### Band gap, net spin moment per atom, density and lattice parameter a of crystals with the spinel structure

The band gap, net spin moment per atom, density and lattice parameter a of 12 crystals with the spinel structure were calculated with PBEsol in GPAW and are listed below.

| crystal | band gap (eV) | net moment per atom (μB) | density (g/cm³) | a (Å) |
|---|---|---|---|---|
| MnRh2O4 | 0.6 | 0.0 | 6.8 | 8.5843 |
| CuRh2O4 | 0.0 | 0.1 | 7.2 | 8.5125 |
| Cr2HgS4 | 0.0 | 0.9 | 5.5 | 10.1771 |
| Cr2FeS4 | 0.0 | 1.2 | 4.2 | 9.7180 |
| Ti2MnO4 | 0.0 | 0.5 | 4.7 | 8.4853 |
| In2FeO4 | 0.0 | 0.6 | 6.5 | 8.9570 |
| Mn2SiO4 | 0.0 | 1.4 | 4.6 | 8.3781 |
| AlFe2O4 | 0.0 | 1.3 | 4.7 | 8.2877 |
| V2CuS4 | 0.0 | 0.4 | 4.2 | 9.7377 |
| Cr2CoO4 | 0.0 | 1.3 | 5.3 | 8.3047 |
| Ni2CuO4 | 0.0 | 0.1 | 6.1 | 8.0967 |
| Fe2HgS4 | 0.0 | 0.3 | 6.2 | 9.8226 |

The largest lattice parameter a belongs to Cr2HgS4, at 10.1771 Å. The smallest belongs to Ni2CuO4, at 8.0967 Å. In this table, net spin moment per atom and lattice parameter a show no clear relation.